We calculated the bulk modulus, mean nearest-neighbour distance and maximum zone-centre phonon frequency without LO shift of 6 crystals that contain bismuth with LDA as implemented in SIESTA 5.4.2, and the values are collected in the table. The mean atomic mass was not calculated but followed directly from the formula of each crystal.

```
crystal            bulk modulus (GPa)  mean nearest-neighbour distance (Å)  mean atomic mass (u)  max. phonon at Γ, no LO shift (cm⁻¹)
Bi3Sb (Pm)                      41.34                                 3.02                   187                                 120.6
CaMg2Bi2 (P-3m1)                42.14                                 2.96                   101                                 241.0
BiSbTe3 (P2/m)                  43.96                                 3.05                   143                                 159.6
Bi2S3 (R-3m)                    48.12                                 2.78                   103                                 271.8
Pt2Bi2Te5 (P-3m1)               70.18                                 2.86                   161                                 164.9
LiBiO3 (R-3c)                  117.46                                 1.93                    53                                 612.0
```

- A tendency was seen for the mean nearest-neighbour distance to be smaller in crystals with a higher maximum zone-centre phonon frequency without LO shift.
- For CaMg2Bi2 and Pt2Bi2Te5, the relation was reversed: CaMg2Bi2 had the higher maximum zone-centre phonon frequency without LO shift (241.0 cm⁻¹, compared with 164.9 cm⁻¹), yet its mean nearest-neighbour distance (2.96 Å) was larger than that of Pt2Bi2Te5 (2.86 Å).
- With 3.05 Å, BiSbTe3 showed the largest mean nearest-neighbour distance of all entries. At the other end, the mean nearest-neighbour distance of LiBiO3 was 1.93 Å.